Crystals that contain sulfur: calculated minimum direct gap, formation energy and minimum optical phonon frequency

Gathered in the table are 15 crystals that contain sulfur, together with their minimum direct gap, formation energy and minimum optical phonon frequency as calculated with the unnamed code using HSE06.

| crystal | minimum direct gap (eV) | formation energy (eV/atom) | min. optical phonon at Γ (cm⁻¹) |
|---|---|---|---|
| Li2Al2SeS3 (C2) | 4.36 | −1.3771 | 109.6 |
| GeSnS4 (I-4) | 3.33 | −0.3857 | 83.7 |
| GaCuS2 (I-42d) | 2.15 | −0.7380 | 80.3 |
| MgCu2SiSe2S2 (Fmm2) | 2.40 | −0.7664 | 68.8 |
| Ba2MgS3 (P-3m1) | 3.43 | −1.9437 | 65.4 |
| SnS2 (Fd-3m) | 2.27 | −0.4297 | 64.1 |
| CdCu2SiSe2S2 (Fmm2) | 1.89 | −0.5905 | 54.6 |
| MgPb2S3 (P-3m1) | 1.38 | −0.8473 | 45.9 |
| AgGaS2 (I-42d) | 2.23 | −0.6444 | 40.4 |
| La4TeSO4 (Cmmm) | 3.42 | −3.1956 | 35.4 |
| PbS2 (Fd-3m) | 1.22 | 0.0356 | 34.0 |
| LaLuS3 (Pnma) | 3.47 | −2.3735 | 32.6 |
| AlAgS2 (P3m1) | 2.94 | −0.8339 | 32.3 |
| WMoS6 (P4/n) | 1.89 | −0.3729 | 11.2 |
| AlAuS2 (I-42d) | 1.90 | −0.7125 | −36.5 |

The formation energy spans the range from −3.1956 eV/atom for La4TeSO4 to 0.0356 eV/atom for PbS2. On the whole, the formation energy and the minimum direct gap move in opposite directions: where the formation energy is higher, the minimum direct gap is usually smaller.

One pair that goes against it is GeSnS4 and MgPb2S3. Although GeSnS4 has the higher formation energy, −0.3857 eV/atom compared with −0.8473 eV/atom, its minimum direct gap of 3.33 eV is larger than the 1.38 eV of MgPb2S3. MgPb2S3 and AlAgS2 have nearly the same formation energy, −0.8473 eV/atom and −0.8339 eV/atom, but clearly different minimum direct gaps, 1.38 eV and 2.94 eV.

Where the table reports a negative phonon frequency, this should be read as an imaginary frequency, which in turn shows that the crystal is not stable in the form considered.